We calculated the elastic constant C11, shear modulus, density and volume per atom for 12 crystals that contain yttrium and collected the results in the table below. The method was CHGNet 0.3.0, and the program was the chgnet package.

| crystal | C11 (GPa) | shear modulus (GPa) | density (g/cm³) | volume per atom (Å³) |
|---|---|---|---|---|
| Y2ZnNiO6 (R-3) | 236 | 45.5 | 6.0 | 11.1 |
| YP (rock salt) | 148 | 24.3 | 4.4 | 22.9 |
| YAs (rock salt) | 107 | 14.4 | 5.5 | 24.8 |
| YBi (rock salt) | 68 | 12.8 | 7.7 | 32.0 |
| YSb (rock salt) | 82 | 10.9 | 5.8 | 30.0 |
| Y2C (R-3m) | 96 | 10.2 | 4.4 | 23.7 |
| YZn (CsCl type) | 65 | 10.2 | 5.5 | 23.1 |
| YMg (CsCl type) | 52 | 8.9 | 3.4 | 27.5 |
| YHg (CsCl type) | 67 | 8.7 | 9.3 | 26.0 |
| CsYWMoO8 (P3m1) | 47 | 8.0 | 3.8 | 22.8 |
| YAu (CsCl type) | 90 | 7.6 | 10.1 | 23.6 |
| YIn3 (Cu3Au type) | 54 | 5.1 | 7.2 | 25.2 |

When we sorted the crystals by elastic constant C11, the shear modulus mostly rose along with it: where the elastic constant C11 was higher, the shear modulus was usually higher too. The trend did not hold for every pair. YAu had the higher elastic constant C11 (90 GPa against 65 GPa), yet its shear modulus (7.6 GPa) was lower than that of YZn (10.2 GPa). In the series YP 148 GPa, YAs 107 GPa, YSb 82 GPa, YBi 68 GPa, only one element changed, each time to the next one down the same group. Each step lowered the elastic constant C11.